Listed here are 15 crystals that contain potassium together with their linear thermal expansion coefficient at 300 K and shear modulus. The values were computed with PBEsol in VASP 6.6.1.

| crystal | structure | linear thermal expansion at 300 K (×10⁻⁶/K) | shear modulus (GPa) |
|---|---|---|---|
| KMgH3 | cubic perovskite | 19 | 34 |
| KLuS2 | R-3m | 15 | 32 |
| KYTe2 | R-3m | 18 | 18 |
| KNa3O2 | Pn-3m | 33 | 14 |
| KZnSb | P4/nmm | 25 | 14 |
| KAgF4 | I4/mcm | 35 | 10 |
| K2HgSnTe4 | I-42m | 29 | 10 |
| RbK3Cl4 | Pm-3m | 38 | 9 |
| K4BrCl3 | Pm-3m | 39 | 9 |
| KBrF4 | I4/mcm | 42 | 9 |
| K2AuSb | Cmcm | 34 | 9 |
| K2PdCl4 | P4/mmm | 46 | 8 |
| CsK3Br4 | Pm-3m | 42 | 7 |
| K2PdBr4 | P4/mmm | 47 | 7 |
| CsK3I4 | Pm-3m | 43 | 5 |

As a tendency, the crystals whose linear thermal expansion coefficient at 300 K is larger show a lower shear modulus. Against the tendency, K2PdCl4 shows a larger linear thermal expansion coefficient at 300 K than CsK3Br4 (46 ×10⁻⁶/K against 42 ×10⁻⁶/K) together with a higher shear modulus (8 GPa against 7 GPa). The shear modulus ranges from 5 GPa for CsK3I4 to 34 GPa for KMgH3.